# Table of shear modulus, bulk modulus, c-axis thermal expansion coefficient at 300 K and Poisson's ratio for a set of crystals of space group P-3m1

Listed below are the shear modulus, bulk modulus, c-axis thermal expansion coefficient at 300 K and Poisson's ratio of 9 crystals of space group P-3m1. All values are calculated, with PET-OMAD-S as the method and UPET as the program.

```
crystal,shear modulus (GPa),bulk modulus (GPa),c-axis thermal expansion coefficient at 300 K (×10⁻⁶/K),Poisson's ratio
Cs2PdC2,12,31.97,-8,0.34
InAuPd2,35,142.30,-6,0.39
Rb2PtC2,18,40.28,-5,0.31
HfMoC2,151,264.65,2,0.26
Al2GaN3,178,265.48,5,0.23
InAg2Au,30,103.49,7,0.37
CaZn2P2,44,71.96,11,0.24
La2SO2,42,93.88,11,0.31
BaMg2Bi2,20,31.92,29,0.24
```

The highest shear modulus in the table belongs to Al2GaN3 (178 GPa), the lowest to Cs2PdC2 (12 GPa). Where the bulk modulus is higher, the shear modulus is usually higher too. The comparison of InAuPd2 with CaZn2P2 runs against this tendency. Although the bulk modulus of InAuPd2 is higher, at 142.30 GPa compared with 71.96 GPa, its shear modulus of 35 GPa is lower than the 44 GPa of CaZn2P2.